The table lists the mean nearest-neighbour distance and density of 12 crystals of space group I4/mmm, calculated with PBE in VASP. The mean atomic mass was not calculated but followed directly from the formula of each crystal.

| crystal | mean atomic mass (u) | mean nearest-neighbour distance (Å) | density (g/cm³) |
|---|---|---|---|
| Co5Pd3N2 | 64.19 | 2.075 | 9.3 |
| Ba2MnMoO6 | 52.15 | 2.159 | 6.3 |
| Nb4N3 | 59.09 | 2.178 | 8.2 |
| YNi2P2 | 53.65 | 2.416 | 6.3 |
| LuNi2Si2 | 69.71 | 2.437 | 7.9 |
| Cu | 63.55 | 2.506 | 8.8 |
| SrNi2Ge2 | 70.05 | 2.569 | 6.4 |
| SrZn2Ge2 | 72.73 | 2.753 | 5.7 |
| Mg8Si2GeSn | 36.83 | 2.791 | 2.7 |
| Ti | 47.87 | 2.827 | 4.6 |
| Sr2Bi | 128.07 | 3.453 | 5.3 |
| KLaBi | 129.00 | 3.514 | 5.1 |

With 3.514 Å, KLaBi showed the largest mean nearest-neighbour distance of all entries. At the other end, the mean nearest-neighbour distance of Co5Pd3N2 was 2.075 Å. Crystals with a larger mean nearest-neighbour distance generally had a lower density, although the trend was not strict. For Cu and Ba2MnMoO6, the relation was reversed: Cu had the larger mean nearest-neighbour distance (2.506 Å, compared with 2.159 Å), yet its density (8.8 g/cm³) was higher than that of Ba2MnMoO6 (6.3 g/cm³). Although the mean nearest-neighbour distance of SrZn2Ge2 (2.753 Å) was close to that of Mg8Si2GeSn (2.791 Å), the density differed markedly, at 5.7 g/cm³ against 2.7 g/cm³.